**Crystals that contain vanadium compared by degree of spin polarisation near the Fermi level and volume per atom**

Here are 11 crystals that contain vanadium, each with its degree of spin polarisation near the Fermi level and volume per atom as calculated by rev-vdW-DF2. The calculations were run in VASP 6.6.1.

```json
[
  {"crystal": "VMoCl4", "structure": "P2/m", "degree of spin polarisation (%)": 54.4, "volume per atom (Å³)": 19.07},
  {"crystal": "VMoSe3S", "structure": "P3m1", "degree of spin polarisation (%)": 20.2, "volume per atom (Å³)": 19.57},
  {"crystal": "V2WSe4S2", "structure": "P3m1", "degree of spin polarisation (%)": 6.2, "volume per atom (Å³)": 19.85},
  {"crystal": "VPt2Se6", "structure": "P-3m1", "degree of spin polarisation (%)": 67.3, "volume per atom (Å³)": 20.82},
  {"crystal": "VCl3", "structure": "R-3", "degree of spin polarisation (%)": 100.0, "volume per atom (Å³)": 21.83},
  {"crystal": "HfVSe4", "structure": "C2/m", "degree of spin polarisation (%)": 72.8, "volume per atom (Å³)": 22.40},
  {"crystal": "VPt2Te3Se3", "structure": "P3m1", "degree of spin polarisation (%)": 62.9, "volume per atom (Å³)": 23.08},
  {"crystal": "HfVTe2S2", "structure": "P2/m", "degree of spin polarisation (%)": 59.0, "volume per atom (Å³)": 23.27},
  {"crystal": "ZrVSnSe6", "structure": "P3m1", "degree of spin polarisation (%)": 62.8, "volume per atom (Å³)": 23.76},
  {"crystal": "VTe2", "structure": "P6_3/mmc", "degree of spin polarisation (%)": 36.4, "volume per atom (Å³)": 25.12},
  {"crystal": "VFeBr6", "structure": "R3", "degree of spin polarisation (%)": 5.2, "volume per atom (Å³)": 26.38}
]
```

In this table, the volume per atom and the degree of spin polarisation near the Fermi level show no clear relation to each other. On average, the volume per atom is 23.82 Å³ for the 3 crystals that contain tellurium and 21.71 Å³ for the remaining ones. No crystal here exceeds VFeBr6 in volume per atom, which reaches 26.38 Å³, and none falls below VMoCl4, at 19.07 Å³.